Crystals that contain gallium: effective hole mass, band gap and volume per atom

This log entry collects the effective hole mass, band gap and volume per atom of 9 crystals that contain gallium, calculated at the PBEsol level in the unnamed code. For reference, the mean atomic mass is read off the formula rather than calculated.

```
crystal               hole mass (mₑ)  mean atomic mass (u)  band gap (eV)  volume per atom (Å³)
AlGa4SbP4 (Cm)                 0.290                  55.2            0.6                  21.7
Ga2BP3 (Imm2)                  0.240                  40.5            0.7                  16.9
Al3GaInN5 (R3m)                0.652                  33.6            1.1                  11.6
Sc3Al3GaIn4BN12 (P3)           0.735                  38.5            1.3                  12.5
Al2Ga3InAsN5 (P3)              0.693                  43.6            1.3                  13.1
Al7GaP8 (Pm)                   0.415                  31.6            1.6                  20.4
ScGa2InO6 (P-3m1)              2.217                  39.5            2.1                  11.2
Ga3AlN4 (Pm)                   0.573                  36.5            2.4                  11.1
AlGa4BN6 (P3m1)                0.598                  33.4            2.4                  10.3
```

Mean band gap: 1.0 eV for the 3 crystals that contain phosphorus, 1.8 eV for all others. Set side by side, volume per atom and band gap mostly run against each other, a larger volume per atom going with a smaller band gap. Not every pair follows the tendency. The volume per atom of Al7GaP8 is larger than that of Al3GaInN5 (20.4 Å³ versus 11.6 Å³), while its band gap of 1.6 eV is larger than the 1.1 eV of Al3GaInN5.